### Calculated volume per atom and density for crystals that contain aluminium

The volume per atom and density of 7 crystals that contain aluminium were calculated with PBE, using SIESTA, and are collected in the table. Unlike the other quantities, the mean atomic mass is obtained from the formula rather than from the calculations.

```
crystal      structure  mean atomic mass (u)  volume per atom (Å³)  density (g/cm³)
TaAlO4           I-4m2                    45                11.771            6.394
Al4Ni3Cu2Pt       P3m1                    61                14.220            7.079
Al9CuAgIr         P4mm                    51                15.563            5.392
AlGa2In3As6       P3m1                    80                27.093            4.905
Zr3HfAl2C2        P3m1                    66                17.306            6.359
Al2Ga4AsN5        P3m1                    40                13.782            4.798
AlAg              R-3m                    67                17.052            6.566
```

Crystals with a higher mean atomic mass tend to have a larger volume per atom. TaAlO4 and Al2Ga4AsN5 run counter to this trend. The mean atomic mass is 45 u for TaAlO4 and 40 u for Al2Ga4AsN5, whereas the volume per atom is 11.771 Å³ and 13.782 Å³, so that the volume per atom of TaAlO4 is smaller despite its higher mean atomic mass. Among the entries, the largest volume per atom belongs to AlGa2In3As6, at 27.093 Å³, and the smallest to TaAlO4, at 11.771 Å³.